Substitution energy, density of states near the Fermi level, distance to the site's neighbours and change in volume per atom for a set of palladium-doped crystals that contain platinum

The following table contains the substitution energy, density of states near the Fermi level, distance to the site's neighbours and change in volume per atom of 6 palladium-doped crystals that contain platinum. All values are calculated, using PBE in the unnamed plane-wave code.

| crystal | crystal structure | defect | substitution energy (eV) | DOS within 0.4 eV of the Fermi level (states/eV per atom) | mean distance to neighbours (Å) | change in volume (%) |
|---|---|---|---|---|---|---|
| Cu6PtAs | Fm-3m | Pd-doped, cell of 32 atoms | 0.2 | 0.34 | 2.649 | -0.1 |
| NiPtSi2 | Pmc2_1 | Pd-doped, cell of 32 atoms | 0.1 | 0.27 | 2.621 | 1.4 |
| Pt2Si3 | P6_3/mmc | Pd-doped, cell of 30 atoms | 0.6 | 0.29 | 2.558 | -0.1 |
| Pt | fcc | Pd-doped, cell of 27 atoms | -0.1 | 1.55 | 2.801 | -0.1 |
| Al3CoNiPt | C2/m | Pd-doped, cell of 24 atoms | 0.3 | 0.52 | 2.749 | -0.1 |
| Au3Pt5 | I4/mmm | Pd-doped, cell of 32 atoms | -0.3 | 0.98 | 2.831 | -0.5 |

On the whole, the distance to the site's neighbours is smaller where the substitution energy is higher, though the tendency is not strict. Comparing Pd-doped Al3CoNiPt with Pd-doped NiPtSi2 gives a counterexample. The substitution energy is higher for Pd-doped Al3CoNiPt (0.3 eV against 0.1 eV), while the distance to the site's neighbours is larger (2.749 Å against 2.621 Å). Pd-doped Pt2Si3 shows the highest substitution energy, 0.6 eV, whereas Pd-doped Au3Pt5 shows the lowest, -0.3 eV. Only neutral defects are considered, and the pure elements serve as the reservoir for the atoms exchanged.